Gathered in the table are 17 point defects in crystals that contain arsenic, together with their outward shift of the neighbours and maximum shift of a host atom as calculated with the unnamed code using PBEsol.

```
crystal	crystal structure	defect	mean outward shift of neighbours (Å)	max. shift of a host atom (Å)
ZnSnSbAs	R3m	As vacancy, cell of 27 atoms	0.308	0.65
Al2GaB2As5	Imm2	As vacancy (next to 2 B and 2 Ga), cell of 49 atoms	-0.108	0.61
Ga2InSbAs2	Imm2	In vacancy, −1% biaxial strain in the (001) plane, cell of 29 atoms	-0.401	0.57
Al5In2Sb6As	Cm	In vacancy (site 2 of 2), cell of 27 atoms	-0.454	0.52
Al4SbAs3	P-42m	As vacancy (site 1 of 2), +1.5% biaxial strain in the (001) plane, cell of 63 atoms	-0.301	0.43
Al6Sb3As2P	P3m1	Sb-on-Al antisite (site 4 of 6), cell of 48 atoms	0.219	0.25
Ga3AlAs4	P-4m2	Ga vacancy (site 2 of 2), +1% biaxial strain in the (001) plane, cell of 31 atoms	-0.226	0.24
Y8SbAs3Te4	R-3m	Sb-on-Y antisite (next to 3 As and 3 Te), cell of 32 atoms	0.079	0.22
Al3GaAs3P	Pm	Al-on-P antisite, cell of 32 atoms	0.155	0.20
GaIn4Sb3As2	Cm	Ga-on-Sb antisite (site 3 of 3), cell of 30 atoms	-0.161	0.20
Al2SbAs	P3m1	As-on-Sb antisite (site 3 of 3), cell of 48 atoms	-0.132	0.19
TiAsCl	–	As vacancy, sheet, cell of 35 atoms	0.177	0.18
Hf3As2S3	P-62m	As-on-S antisite, cell of 24 atoms	0.050	0.16
Cu2AgAsS4	I-42m	S-on-As antisite, cell of 40 atoms	0.021	0.09
SrFe2As2	I4/mmm	Sr vacancy, cell of 24 atoms	0.005	0.08
In3AsP2	Imm2	As-on-P antisite, cell of 30 atoms	0.063	0.07
CdGeAs2	I-42d	Ge-on-As antisite, cell of 32 atoms	-0.008	0.06
```

Across the table, the outward shift of the neighbours and the maximum shift of a host atom appear largely unrelated.